**Net spin moments per atom of crystals that contain manganese**

The table below lists net spin moments per atom for 16 crystals that contain manganese, calculated with rSCAN in VASP 6.6.1. Geometries come from an earlier relaxation with r2SCAN. Note on the mass column: it is determined by the formula and involves no calculation.

| crystal | structure | net moment per atom (μB) | mean atomic mass (u) |
|---|---|---|---|
| MnNi3 | Cu3Au type | 1.37 | 58 |
| Mn2Ni5Pt | P4/mmm | 1.37 | 75 |
| Mn2Pd5Pt | P4/mmm | 1.23 | 105 |
| MnNi2O4 | spinel | 1.00 | 34 |
| MnNi6Sn | Fm-3m | 0.76 | 66 |
| MnNi6Sn | P4/mmm | 0.72 | 66 |
| MnAlCdAgO4 | I-4 | 0.62 | 46 |
| Li7Mn4CoO12 | C2 | 0.58 | 22 |
| Li7Mn4RhO12 | C2 | 0.58 | 23 |
| Li7Mn4IrO12 | C2 | 0.58 | 27 |
| SrMnInO4 | I4mm | 0.56 | 46 |
| Na2MnO3 | C2/m | 0.50 | 25 |
| MnIr | P4/mmm | 0.00 | 124 |
| Mn3Pb | P4mm | 0.00 | 93 |
| MnPd | P4/mmm | 0.00 | 81 |
| MnNi | P4/mmm | 0.00 | 57 |

6 of the crystals contain nickel. Their mean net spin moment per atom is 0.87 μB, compared with 0.46 μB for the rest. There is no discernible trend of mean atomic mass with net spin moment per atom among these entries.